# Calculated work function and density of states near the Fermi level for films with (111) faces

Below are 7 films with (111) faces with their work function and density of states near the Fermi level, all computed at the optB88-vdW level using VASP 6.6.1. The structures had been relaxed beforehand with PBE.

<table>
<tr><th>crystal</th><th>crystal structure</th><th>film</th><th>work function (eV)</th><th>DOS within 0.2 eV of the Fermi level (states/eV per atom)</th></tr>
<tr><td>La3In(111)</td><td>–</td><td>9 Å, In at the surface</td><td>3.35</td><td>1.426</td></tr>
<tr><td>La9Al2In(111)</td><td>–</td><td>9 Å, Al at the surface</td><td>3.28</td><td>1.413</td></tr>
<tr><td>La9InSn2(111)</td><td>–</td><td>9 Å, Sn at the surface</td><td>3.28</td><td>1.373</td></tr>
<tr><td>HfRh3(111)</td><td>Cu3Au type</td><td>9.1 Å</td><td>4.88</td><td>1.042</td></tr>
<tr><td>Ir4Ru2P3(111)</td><td>–</td><td>10 Å, Ru at the surface</td><td>4.95</td><td>0.805</td></tr>
<tr><td>Rh2Ir4P3(111)</td><td>–</td><td>10 Å, Rh at the surface</td><td>4.85</td><td>0.357</td></tr>
<tr><td>Ir2P(111)</td><td>–</td><td>10 Å, Ir at the surface</td><td>5.27</td><td>0.334</td></tr>
</table>

As the density of states near the Fermi level rises, the work function mostly drops, though not in every case. La3In(111) runs against this trend: its density of states near the Fermi level is higher than that of La9InSn2(111) (1.426 states/eV per atom against 1.373 states/eV per atom), yet its work function, at 3.35 eV, is larger than the 3.28 eV of La9InSn2(111). Averaged over the 3 entries that contain indium, the work function is 3.30 eV. For the rest it is 4.99 eV.